This table gives calculated minimum direct gaps for 11 crystals of space group P4mm. The calculations used G0W0@LDA and were run in ABINIT. For the relaxation of the structures, which was done first, PBE was used. No calculation is involved in the mean atomic mass, which is obtained from the formula of each crystal.

```json
[
  {"crystal": "BaTiO3", "minimum direct gap (eV)": 3.972, "mean atomic mass (u)": 46.6},
  {"crystal": "CaTiO3", "minimum direct gap (eV)": 4.932, "mean atomic mass (u)": 27.2},
  {"crystal": "RbNbO3", "minimum direct gap (eV)": 4.325, "mean atomic mass (u)": 45.3},
  {"crystal": "SrTiO3", "minimum direct gap (eV)": 3.986, "mean atomic mass (u)": 36.7},
  {"crystal": "RbNaHI", "minimum direct gap (eV)": 5.641, "mean atomic mass (u)": 59.1},
  {"crystal": "LiNbO3", "minimum direct gap (eV)": 4.446, "mean atomic mass (u)": 29.6},
  {"crystal": "ZrPbS3", "minimum direct gap (eV)": 2.679, "mean atomic mass (u)": 78.9},
  {"crystal": "PbTiO3", "minimum direct gap (eV)": 4.405, "mean atomic mass (u)": 60.6},
  {"crystal": "Li2Be2GeS", "minimum direct gap (eV)": 1.495, "mean atomic mass (u)": 22.8},
  {"crystal": "CsTlBrCl", "minimum direct gap (eV)": 4.853, "mean atomic mass (u)": 113.2},
  {"crystal": "KNbO3", "minimum direct gap (eV)": 3.869, "mean atomic mass (u)": 36.0}
]
```

The minimum direct gap and the mean atomic mass of these crystals show no evident connection. In terms of minimum direct gap, CaTiO3 (4.932 eV) and CsTlBrCl (4.853 eV) are almost indistinguishable. Their mean atomic mass, however, is 27.2 u and 113.2 u respectively.